### Maximum atomic spin moment, change in volume per atom and distance to the site's neighbours in point defects in crystals that contain barium

This table reports calculated maximum atomic spin moment, change in volume per atom and distance to the site's neighbours for 8 point defects in crystals that contain barium. The calculations used PBEsol in the unnamed plane-wave code.

```
crystal     crystal structure                      defect  max. spin moment of an atom (μB)  change in volume (%)  mean distance to neighbours (Å)
BaCaW2O8                  I-4   Y-doped, cell of 48 atoms                              0.13                  -1.2                           2.4107
Ba3SiO5                I4/mcm  Sb-doped, cell of 36 atoms                              0.22                   4.0                           1.9614
Ba4Zr3O10              I4/mmm  Cs-doped, cell of 34 atoms                              0.24                   1.2                           2.9657
BaNiO2                   Cmcm                    12.5% Al                              0.37                   0.3                           1.8524
Ba2ZrTiO6               Fm-3m   N-doped, cell of 40 atoms                              0.48                   0.5                           2.0614
BaRuO3       cubic perovskite  Na-doped, cell of 35 atoms                              0.71                  -1.6                           2.8089
BaNi2As2O8                R-3  In-doped, cell of 52 atoms                              1.55                   1.7                           2.1464
Ba2SmCu3O7               Pmmm                    16.7% Li                              4.85                  -0.2                           2.0381
```

The maximum atomic spin moment ranges from 0.13 μB for Y-doped BaCaW2O8 to 4.85 μB for Ba2SmCu3O7 with 16.7% Li. No clear relation between change in volume per atom and maximum atomic spin moment is apparent in this table.